## Computed bulk modulus and elastic constant C44 for a set of crystals of space group Fm-3m

I calculated the bulk modulus and elastic constant C44 of 12 crystals of space group Fm-3m with MACE-MPA-0, using MACE, and the values are collected below.

| crystal | bulk modulus (GPa) | C44 (GPa) |
|---|---|---|
| LaYSc2O6 | 163.6 | 71.0 |
| TaFe3 | 197.1 | 100.2 |
| Sr2TiSnO6 | 153.4 | 87.9 |
| Cs2HfCl6 | 6.4 | 4.1 |
| K2ZrRuO6 | 141.7 | 56.8 |
| K2PtH6 | 22.6 | 8.4 |
| Cs2NaMoF6 | 37.9 | 23.7 |
| Sr2HfGeO6 | 165.3 | 100.4 |
| ZrNiF6 | 83.9 | 21.8 |
| Ba2HfTiO6 | 162.0 | 101.7 |
| SrMgTi2O6 | 180.7 | 88.6 |
| SrSn2PbO6 | 133.2 | 73.3 |

Crystals with a higher elastic constant C44 mostly have a higher bulk modulus as well. Ba2HfTiO6 and SrMgTi2O6 go against this. Ba2HfTiO6 has the higher elastic constant C44 of the two (101.7 GPa against 88.6 GPa), but its bulk modulus of 162.0 GPa is lower than the 180.7 GPa of SrMgTi2O6. Sr2TiSnO6 and LaYSc2O6 are a further exception: Sr2TiSnO6 has the higher elastic constant C44 (87.9 GPa against 71.0 GPa), yet its bulk modulus is lower than that of LaYSc2O6 (153.4 GPa against 163.6 GPa). The highest elastic constant C44 I found is that of Ba2HfTiO6 (101.7 GPa). The lowest elastic constant C44 is that of Cs2HfCl6 (4.1 GPa).